**Results table: gap between filled and empty levels, distance to the site's neighbours and change in volume per atom of nitrogen-doped crystals**

The table below lists the gap between filled and empty levels, distance to the site's neighbours and change in volume per atom of 9 nitrogen-doped crystals, calculated with PBE in the unnamed plane-wave code.

```json
[
  {"crystal": "Ga3InO6", "crystal structure": "Cm", "defect": "N-doped, cell of 30 atoms", "gap between filled and empty levels (eV)": 1.3, "mean distance to neighbours (Å)": 1.9767, "change in volume (%)": 0.8},
  {"crystal": "SiO2", "crystal structure": "I-42d", "defect": "N-doped, cell of 24 atoms", "gap between filled and empty levels (eV)": 0.8, "mean distance to neighbours (Å)": 1.7090, "change in volume (%)": 1.3},
  {"crystal": "ScAlO3", "crystal structure": "R32", "defect": "N-doped, cell of 40 atoms", "gap between filled and empty levels (eV)": 0.8, "mean distance to neighbours (Å)": 2.0480, "change in volume (%)": 0.6},
  {"crystal": "SiC", "crystal structure": "P6_3mc", "defect": "N-doped, cell of 32 atoms", "gap between filled and empty levels (eV)": 0.0, "mean distance to neighbours (Å)": 1.9305, "change in volume (%)": -0.5},
  {"crystal": "TaNbC", "crystal structure": "C2/m", "defect": "N-doped, +1.5% biaxial strain in the (11-20) plane, cell of 24 atoms", "gap between filled and empty levels (eV)": 0.0, "mean distance to neighbours (Å)": 2.2079, "change in volume (%)": -0.2},
  {"crystal": "Al2CS", "crystal structure": "R3m", "defect": "N-doped, −3.6% biaxial strain in the (0001) plane, cell of 28 atoms", "gap between filled and empty levels (eV)": 0.0, "mean distance to neighbours (Å)": 1.9450, "change in volume (%)": -0.7},
  {"crystal": "Ba2ZrSnO6", "crystal structure": "Fm-3m", "defect": "N-doped, cell of 40 atoms", "gap between filled and empty levels (eV)": 0.0, "mean distance to neighbours (Å)": 2.1250, "change in volume (%)": 0.6},
  {"crystal": "Ag2O", "crystal structure": "Pn-3m", "defect": "N-doped, cell of 24 atoms", "gap between filled and empty levels (eV)": 0.0, "mean distance to neighbours (Å)": 2.0168, "change in volume (%)": -1.2},
  {"crystal": "MnO", "crystal structure": "R-3m", "defect": "N-doped, +4.5% biaxial strain in the (0001) plane, cell of 32 atoms", "gap between filled and empty levels (eV)": 0.0, "mean distance to neighbours (Å)": 2.1475, "change in volume (%)": -0.7}
]
```

Of all entries, N-doped SiO2 has the largest change in volume per atom at 1.3 %, while N-doped Ag2O has the smallest at -1.2 %. As a general tendency, a larger gap between filled and empty levels goes with a larger change in volume per atom in this table. One exception: N-doped Ga3InO6 has the larger gap between filled and empty levels (1.3 eV against 0.8 eV for N-doped SiO2), yet its change in volume per atom (0.8 %) is smaller than that of N-doped SiO2 (1.3 %).